This entry collects the mean nearest-neighbour distance and density of states near the Fermi level of 7 sheets that contain tellurium. All values come from LDA calculations run in GPAW 26.7.0.

```
crystal,form,mean nearest-neighbour distance (Å),DOS within 0.2 eV of the Fermi level (states/eV per atom)
VTeSe,single layer,2.51,0.685
Pt2TeSe,single layer,2.49,0.579
ZrNbTe2Se2,single layer,2.65,0.527
In2SnTe4,single layer,2.92,0.246
Nb2TeS3,single layer,2.48,0.877
HfTeS,"turned 180°, Te over Hf",2.62,0.260
B2TeC,"turned 180°, B over B",1.78,0.215
```

Across these crystals, knowing the density of states near the Fermi level says little about the mean nearest-neighbour distance. At 2.92 Å, the mean nearest-neighbour distance of In2SnTe4 is the largest listed, whereas that of B2TeC, at 1.78 Å, is the smallest.